# Crystals of space group R3m that contain germanium: mean nearest-neighbour distance, maximum zone-centre phonon frequency without LO shift, minimum optical phonon frequency and formation energy

Calculated values (PBE, VASP) of the mean nearest-neighbour distance, maximum zone-centre phonon frequency without LO shift, minimum optical phonon frequency and formation energy are tabulated for 7 crystals of space group R3m that contain germanium.

```
crystal     mean nearest-neighbour distance (Å)  max. phonon at Γ, no LO shift (cm⁻¹)  min. optical phonon at Γ (cm⁻¹)  formation energy (eV/atom)
GeSnTeSe                                  2.871                                 164.7                             58.8                     -0.2521
GeSnSe2                                   2.802                                 172.7                             56.2                     -0.3208
Ge4Sn                                     2.532                                 255.6                             34.8                      0.0436
Li2AlGaGe2                                2.599                                 360.5                             69.4                     -0.2898
SiGe3                                     2.440                                 380.9                             65.7                      0.0171
Si6GeSn                                   2.422                                 463.8                             88.4                      0.0783
Si3Ge                                     2.380                                 481.6                             95.6                      0.0161
```

Where the mean nearest-neighbour distance is larger, the maximum zone-centre phonon frequency without LO shift is mostly lower. An exception is Li2AlGaGe2: its mean nearest-neighbour distance is larger than that of Ge4Sn (2.599 Å against 2.532 Å), yet its maximum zone-centre phonon frequency without LO shift is higher (360.5 cm⁻¹ against 255.6 cm⁻¹). The mean nearest-neighbour distance of GeSnTeSe, 2.871 Å, is the largest mean nearest-neighbour distance in the table. At the other end stands Si3Ge with 2.380 Å.